Results for films with (001) faces, maximum atomic spin moment, surface energy and work function

With PBE in Quantum ESPRESSO 7.5, the maximum atomic spin moment, surface energy and work function were calculated for 8 films with (001) faces. The results are listed in the table.

```
crystal      crystal structure    film  max. spin moment of an atom (μB)  surface energy (J/m²)  work function (eV)
Cs2Mo(001)                Pnma  12.6 Å                               4.5                   0.14                 2.0
MnO(001)             rock salt  13.3 Å                               4.1                   0.52                 3.1
Fe(001)                    bcc  15.6 Å                               3.0                   2.48                 3.9
FeCo(001)                 Imma   8.1 Å                               2.9                   2.25                 4.9
Fe2Ru(001)                Fmmm  12.4 Å                               2.8                   2.49                 4.7
Cr3S4(001)                C2/m   5.4 Å                               2.2                   1.01                 5.3
Co3Cu2(001)               Immm  19.0 Å                               1.8                   1.73                 4.5
CoAs(001)                 Pnma   5.9 Å                               0.0                   1.06                 4.9
```

When the crystals are compared, a larger work function is usually matched by a smaller maximum atomic spin moment. One exception is FeCo(001) compared with Co3Cu2(001): FeCo(001) has the larger work function of the two (4.9 eV against 4.5 eV), yet its maximum atomic spin moment is larger (2.9 μB against 1.8 μB). Of all entries, the work function of Cr3S4(001) is largest (5.3 eV). That of Cs2Mo(001) is smallest (2.0 eV). Of these crystals, 3 contain cobalt. Their mean work function is 4.8 eV. For the others, it is 3.8 eV.